All density of states near the Fermi level and substitution energy values for the 10 palladium-doped crystals below were calculated in SIESTA at the PBE level.

<table>
<tr><th>crystal</th><th>crystal structure</th><th>defect</th><th>DOS within 0.4 eV of the Fermi level (states/eV per atom)</th><th>substitution energy (eV)</th></tr>
<tr><td>NiPtSi2</td><td>Pmc2_1</td><td>Pd-doped, cell of 32 atoms</td><td>0.270</td><td>0.17</td></tr>
<tr><td>InAu</td><td>P4/mmm</td><td>Pd-doped, cell of 32 atoms</td><td>0.319</td><td>−0.42</td></tr>
<tr><td>Al8CoCuRu2</td><td>P4/mmm</td><td>Pd-doped, cell of 48 atoms</td><td>0.390</td><td>0.42</td></tr>
<tr><td>Co4RuSi10</td><td>Immm</td><td>Pd-doped, cell of 30 atoms</td><td>0.393</td><td>0.58</td></tr>
<tr><td>ZnPtSn2</td><td>P-3m1</td><td>Pd-doped, cell of 36 atoms</td><td>0.418</td><td>0.12</td></tr>
<tr><td>Al2NiAgRu</td><td>I4mm</td><td>Pd-doped, cell of 25 atoms</td><td>0.419</td><td>−1.10</td></tr>
<tr><td>AlNi</td><td>R-3m</td><td>Pd-doped, +1.6% biaxial strain in the (0001) plane, cell of 32 atoms</td><td>0.495</td><td>−0.51</td></tr>
<tr><td>CaCoAgAs2</td><td>I-4m2</td><td>Pd-doped, cell of 30 atoms</td><td>0.633</td><td>−1.55</td></tr>
<tr><td>TaCo2Ir</td><td>P4/mmm</td><td>Pd-doped, cell of 32 atoms</td><td>0.909</td><td>0.59</td></tr>
<tr><td>Ir</td><td>fcc</td><td>Pd-doped, cell of 27 atoms</td><td>0.984</td><td>0.53</td></tr>
</table>

At one end of the range stands Pd-doped Ir, whose density of states near the Fermi level of 0.984 states/eV per atom is the highest in the table, and at the other end Pd-doped NiPtSi2, with 0.270 states/eV per atom. The values give no clear sign that the substitution energy depends on the density of states near the Fermi level here. Pd-doped ZnPtSn2 and Pd-doped Al2NiAgRu have nearly the same density of states near the Fermi level, 0.418 states/eV per atom and 0.419 states/eV per atom, but clearly different values of the substitution energy, 0.12 eV and −1.10 eV.

The energies listed are for neutral defects, where atoms are exchanged with the pure elements.